Crystals that contain antimony: minimum direct gaps

Here we look at 15 crystals that contain antimony. Their minimum direct gaps were calculated with MS2 in GPAW 26.7.0 and are given in the table. All structures used here had first been relaxed with PBE. We list the mean atomic mass for reference. It is worked out from the formula, not from the calculations.

| crystal | minimum direct gap (eV) | mean atomic mass (u) |
|---|---|---|
| B4Sb2AsP (Pm) | 0.82 | 49.1 |
| Na2SbH2I (Pm) | 1.35 | 49.4 |
| Al3Sb2As (Imm2) | 1.52 | 66.6 |
| Na3SbSe4 (I-43m) | 1.42 | 63.3 |
| Ga4SbAs3 (P-43m) | 0.16 | 78.2 |
| Na2LiSbI6 (P4/m) | 0.22 | 93.6 |
| AlGa2SbAs2 (I-4m2) | 0.53 | 73.0 |
| LiAg2SbI6 (P4/m) | 0.20 | 110.6 |
| Ga4Sb2AsP (Pm) | 0.19 | 78.5 |
| AlIn3SbAs3 (Pmm2) | 0.20 | 89.7 |
| GaAlSb2 (Pmc2_1) | 0.73 | 85.1 |
| Al2SbP (P3m1) | 0.74 | 51.7 |
| Na4VSbAs4 (I222) | 1.43 | 56.4 |
| LiAu2SbI6 (P4/m) | 0.16 | 128.4 |
| GaAlSb2 (R3m) | 0.50 | 85.1 |

The mean atomic mass and the minimum direct gap mostly move in opposite directions here. Not every pair fits. Na2LiSbI6 has a mean atomic mass of 93.6 u and Ga4SbAs3 one of 78.2 u, so the mean atomic mass of Na2LiSbI6 is higher, but the minimum direct gap of Na2LiSbI6 is larger: 0.22 eV, compared with 0.16 eV for Ga4SbAs3. The mean minimum direct gap is 0.19 eV for the 3 crystals that contain lithium and 0.80 eV for those that do not.